Below are rVV10 values of layer spacing, work function, mean nearest-neighbour distance and density of states near the Fermi level for 8 sheets that contain niobium, all calculated with the unnamed plane-wave code.

| crystal | form | layer spacing (Å) | work function (eV) | mean nearest-neighbour distance (Å) | DOS within 0.2 eV of the Fermi level (states/eV per atom) |
|---|---|---|---|---|---|
| NbS2 | parallel, S over a deeper S | 5.9279 | 5.514 | 2.5046 | 0.6 |
| Nb2PdSe2S4 | 2 layers | 6.0342 | 5.480 | 2.4646 | 0.2 |
| NbMoS4 | 2 layers | 6.0711 | 6.197 | 2.4531 | 0.6 |
| NbW2S6 | 2 layers | 6.1058 | 5.934 | 2.4440 | 0.4 |
| TaNbPdSe6 | 2 layers | 6.2803 | 5.304 | 2.5710 | 0.2 |
| Nb3ReSe8 | 2 layers | 6.4778 | 5.462 | 2.5973 | 0.5 |
| NbWTe4 | 2 layers | 7.0189 | 5.099 | 2.7778 | 0.6 |
| TiNbSe | 2 layers | 10.0568 | 4.498 | 2.6965 | 0.7 |

In most cases, the larger the work function, the smaller the layer spacing. The trend does not hold for NbMoS4 and NbS2, among others: NbMoS4 has the larger work function of the two (6.197 eV against 5.514 eV) but a larger layer spacing (6.0711 Å against 5.9279 Å). NbW2S6 and Nb2PdSe2S4 likewise deviate from the trend. With 5.934 eV, the work function of NbW2S6 is larger than the 5.480 eV of Nb2PdSe2S4, but the layer spacing of NbW2S6 is larger: 6.1058 Å against 6.0342 Å. The largest layer spacing in the table belongs to TiNbSe (10.0568 Å), the smallest layer spacing to NbS2 (5.9279 Å). For the 4 crystals that contain sulfur, the mean layer spacing comes to 6.0348 Å. The other crystals average 7.4585 Å.